# Calculated lattice parameter a, minimum optical phonon frequency and maximum zone-centre phonon frequency without LO shift, crystals of space group P4/nmm that contain antimony

The lattice parameter a, minimum optical phonon frequency and maximum zone-centre phonon frequency without LO shift given here for 8 crystals of space group P4/nmm that contain antimony came from PET-OMAD-S calculations run in UPET. The column of mean atomic mass was derived from the chemical formula alone and was not calculated.

| crystal | a (Å) | mean atomic mass (u) | min. optical phonon at Γ (cm⁻¹) | max. phonon at Γ, no LO shift (cm⁻¹) |
|---|---|---|---|---|
| Cu2Sb | 3.96 | 83.0 | 75 | 192.1 |
| LaAgSb2 | 4.43 | 122.6 | 48 | 151.2 |
| LiBeSb | 4.01 | 45.9 | 39 | 488.5 |
| CsCdSb | 4.89 | 122.4 | 38 | 135.4 |
| RbCdSb | 4.83 | 106.5 | 38 | 137.6 |
| NaZnSb | 4.39 | 70.0 | 31 | 186.1 |
| LiAgSb2 | 4.33 | 89.6 | −39 | 213.6 |
| LiZnSb | 4.26 | 64.7 | −54 | 262.3 |

At the two ends of the range of lattice parameter a stood CsCdSb with 4.89 Å and Cu2Sb with 3.96 Å. Where the lattice parameter a was larger, the maximum zone-centre phonon frequency without LO shift was mostly lower. Not every pair followed it. LiZnSb had a larger lattice parameter a than Cu2Sb (4.26 Å against 3.96 Å), but a maximum zone-centre phonon frequency without LO shift of 262.3 cm⁻¹, which was higher than the 192.1 cm⁻¹ of Cu2Sb. Of the crystals in the table, 3 contain lithium. Their mean lattice parameter a was 4.20 Å, against 4.50 Å for the others.

Where the phonon table showed a negative frequency, that frequency was in fact imaginary, and the structure was therefore not stable in this form.